# Point defects in crystals that contain selenium and their maximum shift of a host atom, defect formation energy and outward shift of the neighbours

Table entries give the maximum shift of a host atom, defect formation energy and outward shift of the neighbours for 12 point defects in crystals that contain selenium. These values come from PBE+D3(BJ) calculations carried out in VASP.

| crystal | crystal structure | defect | max. shift of a host atom (Å) | defect formation energy (eV) | mean outward shift of neighbours (Å) |
|---|---|---|---|---|---|
| SnSeS | P3m1 | S-on-Se antisite (site 2 of 2), cell of 24 atoms | 0.02 | -0.26 | -0.02 |
| HfTiSe2S2 | P-3m1 | Se-on-S antisite, cell of 24 atoms | 0.04 | 0.36 | 0.04 |
| Nb2SeS3 | P3m1 | Se-on-S antisite (site 1 of 3), cell of 24 atoms | 0.07 | 0.44 | 0.07 |
| Nb4TeSe7 | P3m1 | Se vacancy (site 5 of 7), cell of 35 atoms | 0.66 | 2.79 | 0.28 |
| Ga2In2Se3S | P3m1 | Ga vacancy (next to 1 Ga and 3 Se), cell of 31 atoms | 1.06 | 2.80 | 0.10 |
| Ga4Se3S | P3m1 | Ga-on-Se antisite (site 1 of 3), cell of 32 atoms | 0.11 | 2.94 | 0.03 |
| Pt5Se6S4 | Cm | Pt vacancy (site 2 of 5), cell of 29 atoms | 0.20 | 3.05 | 0.08 |
| Mo4TeSe7 | P3m1 | Se vacancy (site 5 of 7), cell of 35 atoms | 0.10 | 3.08 | 0.03 |
| ZrSnSe4 | P-3m1 | Sn-on-Zr antisite, cell of 24 atoms | 0.05 | 3.40 | 0.05 |
| W4TeSe7 | P3m1 | W vacancy (site 2 of 4), cell of 35 atoms | 0.05 | 4.94 | -0.01 |
| W4Se7S | P3m1 | W vacancy (site 3 of 4), cell of 35 atoms | 0.15 | 5.24 | 0.01 |
| WMo3Se2S6 | P-6m2 | S-on-Mo antisite (site 2 of 2), cell of 36 atoms | 0.09 | 5.66 | 0.05 |

The defect formation energy ranges from -0.26 eV for the S-on-Se antisite in SnSeS to 5.66 eV for the S-on-Mo antisite in WMo3Se2S6. There is no discernible relation between the defect formation energy and the maximum shift of a host atom in these data. Averaged over the 3 crystals that contain tungsten, the defect formation energy is 5.28 eV. The remaining crystals average 2.07 eV.

The defect energies are for neutral defects. They refer to atoms exchanged with the pure elements.